Elastic constant C44, maximum zone-centre phonon frequency without LO shift, elastic constant C11 and volume per atom in a set of crystals of space group P4/mmm

Listed here are 9 crystals of space group P4/mmm with their elastic constant C44, maximum zone-centre phonon frequency without LO shift, elastic constant C11 and volume per atom, calculated at the r2SCAN level using the unnamed code.

```json
[
  {"crystal": "Sn2SeS", "C44 (GPa)": 20, "max. phonon at Γ, no LO shift (cm⁻¹)": 94.28, "C11 (GPa)": 96.0, "volume per atom (Å³)": 25.962},
  {"crystal": "Ge2SeS", "C44 (GPa)": 36, "max. phonon at Γ, no LO shift (cm⁻¹)": 131.52, "C11 (GPa)": 129.5, "volume per atom (Å³)": 20.980},
  {"crystal": "Cu2RuMo", "C44 (GPa)": 128, "max. phonon at Γ, no LO shift (cm⁻¹)": 254.22, "C11 (GPa)": 325.8, "volume per atom (Å³)": 13.115},
  {"crystal": "Nb3Al5", "C44 (GPa)": 107, "max. phonon at Γ, no LO shift (cm⁻¹)": 335.34, "C11 (GPa)": 190.8, "volume per atom (Å³)": 16.260},
  {"crystal": "Al5CuWMo", "C44 (GPa)": 118, "max. phonon at Γ, no LO shift (cm⁻¹)": 400.26, "C11 (GPa)": 274.3, "volume per atom (Å³)": 14.473},
  {"crystal": "YAlN2", "C44 (GPa)": 159, "max. phonon at Γ, no LO shift (cm⁻¹)": 627.69, "C11 (GPa)": 384.9, "volume per atom (Å³)": 12.082},
  {"crystal": "InAlN2", "C44 (GPa)": 191, "max. phonon at Γ, no LO shift (cm⁻¹)": 654.82, "C11 (GPa)": 446.4, "volume per atom (Å³)": 10.725},
  {"crystal": "ScAl2InN4", "C44 (GPa)": 202, "max. phonon at Γ, no LO shift (cm⁻¹)": 773.84, "C11 (GPa)": 468.9, "volume per atom (Å³)": 10.373},
  {"crystal": "Na2TaNbO6", "C44 (GPa)": 83, "max. phonon at Γ, no LO shift (cm⁻¹)": 895.76, "C11 (GPa)": 463.3, "volume per atom (Å³)": 12.291}
]
```

Among these crystals, the elastic constant C11 reaches its maximum of 468.9 GPa for ScAl2InN4 and its minimum of 96.0 GPa for Sn2SeS. A higher elastic constant C11 usually goes with a smaller volume per atom in this table.

Compared with YAlN2, Na2TaNbO6 has a higher elastic constant C11, 463.3 GPa against 384.9 GPa. Its volume per atom, however, is larger: 12.291 Å³ for Na2TaNbO6 and 12.082 Å³ for YAlN2. The mean elastic constant C11 is 433.4 GPa for the 3 crystals that contain nitrogen and 246.6 GPa for the others.